This table gathers calculated minimum direct gaps for 6 crystals of two elements. The calculations were done in VASP 6.6.1 with r2SCAN+D3(BJ). We took the crystal structures as relaxed beforehand with LDA. The mean atomic mass in the table is not a result of the calculations. It follows directly from the formula.

```
crystal          minimum direct gap (eV)  mean atomic mass (u)
Cu2Se (Pn-3m)                      1.887                  68.7
Ag2Se (Pn-3m)                      1.903                  98.2
SnS2 (I-42d)                       2.099                  60.9
SiC (R3m)                          3.249                  20.0
SiC (P6_3mc)                       3.804                  20.0
NaF (rock salt)                    7.711                  21.0
```

The largest minimum direct gap belongs to NaF (7.711 eV). The smallest minimum direct gap belongs to Cu2Se (1.887 eV). Crystals with a higher mean atomic mass mostly have a smaller minimum direct gap. Not every pair fits. NaF has a mean atomic mass of 21.0 u and SiC (R3m) one of 20.0 u, so the mean atomic mass of NaF is higher, but the minimum direct gap of NaF is larger: 7.711 eV, compared with 3.249 eV for SiC (R3m).